# Volume per atom, maximum atomic spin moment, formation energy and band gap on the k-point mesh of crystals that contain titanium

Calculations with PBE+U in VASP 6.6.1 give the volume per atom, maximum atomic spin moment, formation energy and band gap on the k-point mesh of the 9 crystals that contain titanium listed here. A gap below 0.1 eV counts as zero.

```
crystal	volume per atom (Å³)	max. spin moment of an atom (μB)	formation energy (eV/atom)	gap on the k-point mesh (eV)
NaTi4Co3O12 (Immm)	10.38	2.7	-2.64	0.00
TiFeRuO5 (P-1)	11.36	3.7	-2.08	0.00
CsTiFeF6 (Imma)	17.25	3.8	-3.22	0.00
NaTiNiF6 (P321)	12.28	1.8	-3.04	0.28
Na2TiCr2O7 (Fmmm)	11.44	2.4	-2.37	0.35
K2Ti7Mn2O19 (C2/m)	12.20	3.1	-2.93	0.52
TiCo2O5 (Cmcm)	10.35	0.0	-2.04	1.10
TiFeSbO6 (P4_2nm)	11.24	4.3	-2.38	1.59
Sr2Ti4Cr2O13 (C2/m)	12.60	2.9	-3.25	2.31
```

Among these crystals, the formation energy is highest for TiCo2O5 and lowest for Sr2Ti4Cr2O13, at -2.04 eV/atom and -3.25 eV/atom respectively. As a rule, a higher formation energy goes with a smaller volume per atom, though the pattern is not strict. The trend does not hold everywhere. Compared with NaTi4Co3O12, TiFeRuO5 has a higher formation energy (-2.08 eV/atom against -2.64 eV/atom), but its volume per atom is larger (11.36 Å³ against 10.38 Å³). CsTiFeF6 and Sr2Ti4Cr2O13 have nearly the same formation energy (-3.22 eV/atom and -3.25 eV/atom) but clearly different values of the volume per atom: 17.25 Å³ and 12.60 Å³.